Mean nearest-neighbour distance and surface energy of films that contain chlorine

Each row is one of 18 films that contain chlorine. The columns give the mean nearest-neighbour distance and surface energy. These are calculated values (PET-OMAD-S, UPET 0.3.1).

```
crystal          crystal structure    film  mean nearest-neighbour distance (Å)  surface energy (J/m²)
KTlCl2(10-10)                P-3m1  11.2 Å                                 3.03                   0.15
Os2P2NCl(010)                   Pc   5.6 Å                                 2.03                   0.45
NaLiCl2(11-20)                R-3m   5.6 Å                                 2.52                   0.35
LiCuBrCl(11-20)               P3m1   7.8 Å                                 2.30                   0.10
RbLaCl4(11-20)                R-3m   7.6 Å                                 2.87                   0.10
Cu2BrCl(010)                Pmc2_1  19.9 Å                                 2.30                  -0.08
CsCl(110)                CsCl type  14.1 Å                                 3.48                   0.16
RbGeCl3(100)                P2_1/m  10.9 Å                                 2.51                   0.11
SrPbCl4(11-20)                R-3m   7.5 Å                                 2.91                   0.27
Li3ICl2(100)                I4/mmm   7.8 Å                                 2.45                   0.16
V2Cl(001)                     C222   5.7 Å                                 2.35                   3.93
NaCl(001)                rock salt   8.4 Å                                 2.78                   0.17
Na2Ag3Cl5(010)                C2/m   5.9 Å                                 2.57                   0.34
Ca2BrCl3(11-20)              P-6m2   9.4 Å                                 2.64                   0.12
K4NaCl5(010)                  Immm   6.2 Å                                 2.98                   0.12
AgCl(001)                rock salt  13.6 Å                                 2.70                   0.19
Cs5Br4Cl(100)                 I4/m  16.9 Å                                 3.46                   0.11
Mg2BrCl3(11-20)              P-6m2  10.8 Å                                 2.43                   0.07
```

The surface energy spans from -0.08 J/m² for Cu2BrCl(010) to 3.93 J/m² for V2Cl(001). We find no clear link between mean nearest-neighbour distance and surface energy in this data.